## Density and volume per atom of crystals of two elements from calculation

The table lists the density and volume per atom of 9 crystals of two elements, calculated with PBE in VASP. Unlike the other columns, the mean atomic mass is derived from the formula rather than calculated.

| crystal | structure | density (g/cm³) | mean atomic mass (u) | volume per atom (Å³) |
|---|---|---|---|---|
| Bi2Te3 | Pm-3m | 6.6 | 160 | 40.22 |
| SrTa | CsCl type | 8.0 | 134 | 27.73 |
| Ba2S | antifluorite | 4.6 | 102 | 36.79 |
| HfF | rock salt | 11.2 | 99 | 14.68 |
| Cs2H3 | P-62m | 2.3 | 54 | 39.37 |
| VN | I4mm | 6.1 | 32 | 8.77 |
| CaBe2 | Immm | 1.4 | 19 | 23.44 |
| Li3S2 | Pmna | 1.3 | 17 | 21.36 |
| B4Cl | P-4m2 | 2.6 | 16 | 10.02 |

Bi2Te3 has the largest volume per atom in the table, and VN has the smallest volume per atom. Crystals with a larger volume per atom tend to have a higher mean atomic mass as well. Compared with SrTa, Cs2H3 has a larger volume per atom (39.37 Å³ against 27.73 Å³) but a lower mean atomic mass (54 u against 134 u), contrary to the trend.